The table lists minimum direct gaps for 15 crystals of space group I-42d, calculated with r2SCAN in VASP 6.6.1. Geometry relaxation was done separately, with PBE. Mean atomic mass is fixed by the formula and is not a calculated quantity.

```
crystal	minimum direct gap (eV)	mean atomic mass (u)
InCuTe2	0.30	108
AgInTe2	0.42	119
InAgS2	0.71	72
CdSiAs2	0.83	73
ScCuSe2	1.47	67
AlCuTe2	1.50	86
MnCdSe2	1.78	81
LiInTe2	1.82	94
GeSiC2	1.86	31
MnCdTe2	2.03	106
MnCdS2	2.12	58
SnO2	2.79	50
MgHfN2	3.07	58
CdCl2	3.89	61
LiPN2	5.23	16
```

LiPN2 has the largest minimum direct gap in the table (5.23 eV), InCuTe2 the smallest (0.30 eV). In most cases, the higher the mean atomic mass, the smaller the minimum direct gap. One exception: MnCdTe2, with mean atomic mass 106 u, has a minimum direct gap of 2.03 eV, while InAgS2, with mean atomic mass 72 u, has 0.71 eV. So MnCdTe2 has the higher mean atomic mass but its minimum direct gap is larger. The series MnCdS2 2.12 eV, MnCdSe2 1.78 eV, MnCdTe2 2.03 eV replaces one element by the next below it in its group. The minimum direct gap rises at some steps and falls at others.